C-axis Drude plasma energy and formation energy of crystals that contain niobium

Below are 11 crystals that contain niobium. For each one the table gives the c-axis Drude plasma energy and formation energy, as calculated with r2SCAN in the unnamed code.

\begin{tabular}{lrr}
\hline
crystal & c-axis Drude plasma energy (eV) & formation energy (eV/atom) \\
\hline
NbSi2C3 (P3m1) & 2.539 & -0.07 \\
Nb2Mo3 (I4/mmm) & 6.608 & -0.13 \\
NbAlC (R3m) & 3.264 & -0.34 \\
NbNi2Rh (P4/mmm) & 2.926 & -0.37 \\
ZrTaNbRu3 (P4mm) & 4.850 & -0.43 \\
NbVC2 (P-6m2) & 6.626 & -0.48 \\
NbPtRh2 (P4/mmm) & 4.683 & -0.65 \\
Ta3NbN2 (P3m1) & 6.973 & -0.91 \\
HfNb2CN2 (I4/mmm) & 4.822 & -1.17 \\
HfNbCN (P4/mmm) & 7.315 & -1.27 \\
TiNbVN3 (I4mm) & 1.389 & -1.40 \\
\hline
\end{tabular}

Knowing the c-axis Drude plasma energy of a crystal in this set tells you little about its formation energy. Despite nearly matching c-axis Drude plasma energy (4.850 eV for ZrTaNbRu3, 4.822 eV for HfNb2CN2), the two differ clearly in formation energy, with -0.43 eV/atom and -1.17 eV/atom.